**Crystals that contain magnesium compared by shear modulus, elastic constant C33, Debye temperature and Poisson's ratio**

This entry covers 12 crystals that contain magnesium. Their shear modulus, elastic constant C33, Debye temperature and Poisson's ratio were calculated with PET-OMat-S, using UPET 0.3.1.

```
crystal            shear modulus (GPa)  C33 (GPa)  elastic Debye temperature (K)  Poisson's ratio
Y2MgP2Br2 (R3m)                  12.48         39                         206.45           0.3357
Mg3Cd2TeS4 (R3m)                 17.29         79                         249.74           0.3397
MgIn3Pt2 (R3m)                   20.01        111                         174.12           0.3898
MgCoO2 (R3m)                     42.73        207                         479.80           0.3379
MgGeP2 (I-42d)                   33.29         80                         396.00           0.2757
MgSnN2 (P-4m2)                   63.67        170                         489.28           0.2763
MgHfSe3 (R-3)                    25.21         94                         235.62           0.3150
Mg2HgSe2S (I-4m2)                16.68         55                         214.18           0.3404
Li2MgBi (P4/mmm)                 23.73         57                         262.88           0.1949
MgHgTe2 (I-42d)                  12.29         46                         150.62           0.3416
CsMg4P3 (P4/mmm)                 18.58         41                         298.47           0.2423
MgHfAs2 (I-42d)                  14.46         68                         183.97           0.3772
```

The elastic constant C33 is highest for MgCoO2, with 207 GPa. It is lowest for Y2MgP2Br2, with 39 GPa. Where the elastic constant C33 is higher, the shear modulus is mostly higher too. MgHfAs2 and CsMg4P3 do not fit the tendency. The elastic constant C33 is 68 GPa for MgHfAs2 and 41 GPa for CsMg4P3. The shear modulus is 14.46 GPa for MgHfAs2 and 18.58 GPa for CsMg4P3, so the shear modulus of MgHfAs2 is lower.